The 18 crystals that contain bromine in the table below were calculated with PET-OMAD-S in UPET 0.3.1, and for each we give the elastic constant C33 and volume per atom.

| crystal | structure | C33 (GPa) | volume per atom (Å³) |
|---|---|---|---|
| Na4TlBrCl4 | R-3m | 39 | 24.630 |
| Sr5Br8Cl2 | P4/n | 36 | 29.793 |
| CsSnBrCl2 | P4/mmm | 53 | 34.954 |
| CsHgIBr2 | P4/mmm | 50 | 36.423 |
| Ag3BrCl2 | I4/mmm | 80 | 21.119 |
| RbBrO3 | R3m | 23 | 17.765 |
| HgPbAsBr | R3m | 14 | 35.138 |
| K3I2Br | P4/mmm | 36 | 35.364 |
| MgSn2Br6 | P-31m | 43 | 30.625 |
| K5Br2Cl3 | R-3m | 26 | 32.231 |
| Ba5Br8Cl2 | P4/n | 23 | 34.053 |
| Ca2AsBr | R-3m | 49 | 27.349 |
| Cs2SnPbBrCl5 | P4/mmm | 57 | 35.215 |
| Cs2GeI5Br | I4mm | 13 | 39.071 |
| Sr2H2BrCl | P4mm | 41 | 19.882 |
| Mg2GePBr3 | P4/mmm | 104 | 22.852 |
| Cs2CuAsBr6 | P4/mmm | 41 | 29.730 |
| CsCaIBr2 | P4/mmm | 41 | 38.817 |

Looking at the elastic constant C33, the largest value belongs to Mg2GePBr3 (104 GPa) and the smallest to Cs2GeI5Br (13 GPa). Knowing the volume per atom of a crystal in this set says little about its elastic constant C33. For HgPbAsBr and Cs2SnPbBrCl5 the volume per atom is nearly the same, 35.138 Å³ and 35.215 Å³, whereas the elastic constant C33 differs clearly: 14 GPa for HgPbAsBr and 57 GPa for Cs2SnPbBrCl5.